**Films with (111) faces: minimum direct gap, electron affinity and ionisation energy**

For 11 films with (111) faces, the minimum direct gap, electron affinity and ionisation energy were calculated with HSE06 using VASP, and the results are given below. The crystal structures had been relaxed with PBE before these calculations.

| crystal | crystal structure | film | minimum direct gap (eV) | electron affinity (eV) | ionisation energy (eV) |
|---|---|---|---|---|---|
| Ge(111) | diamond | 13.3 Å, H-capped | 0.91 | 3.88 | 4.79 |
| Ag2O(111) | Pn-3m | 5.6 Å | 1.58 | 4.49 | 6.07 |
| Cu2O(111) | Pn-3m | 9.9 Å | 1.84 | 3.92 | 5.76 |
| Rb2SnBr6(111) | Fm-3m | 12.7 Å | 2.55 | 4.72 | 7.26 |
| Si(111) | diamond | 6.3 Å, H-capped | 2.76 | 3.22 | 5.35 |
| Cs2TeCl6(111) | Fm-3m | 12.5 Å | 3.77 | 3.08 | 6.75 |
| SrH2(111) | – | 10 Å, H at the surface | 3.83 | 2.17 | 4.76 |
| Sr3H4Cl2(111) | – | 10 Å, Cl at the surface | 4.51 | 4.00 | 7.08 |
| PbF2(111) | fluorite | 6.9 Å | 6.01 | 1.82 | 7.62 |
| BaF2(111) | fluorite | 7.2 Å | 7.74 | 1.04 | 8.71 |
| SrF2(111) | – | 10 Å, F at the surface | 8.20 | 1.14 | 9.25 |

- Crystals with a larger electron affinity mostly have a smaller minimum direct gap.
- Rb2SnBr6(111) and Ge(111) break the pattern. The electron affinity is 4.72 eV for Rb2SnBr6(111) and 3.88 eV for Ge(111), yet the minimum direct gap of Rb2SnBr6(111), 2.55 eV, is larger than the 0.91 eV of Ge(111).
- The tendency also fails for Sr3H4Cl2(111) and Si(111). Although Sr3H4Cl2(111) has the larger electron affinity, 4.00 eV against 3.22 eV for Si(111), its minimum direct gap of 4.51 eV is larger than that of Si(111), which is 2.76 eV.
- Taking the 3 crystals that contain fluorine separately, their mean minimum direct gap is 7.32 eV, compared with 2.72 eV for the remaining crystals.
- The minimum direct gap ranges from 0.91 eV for Ge(111) to 8.20 eV for SrF2(111).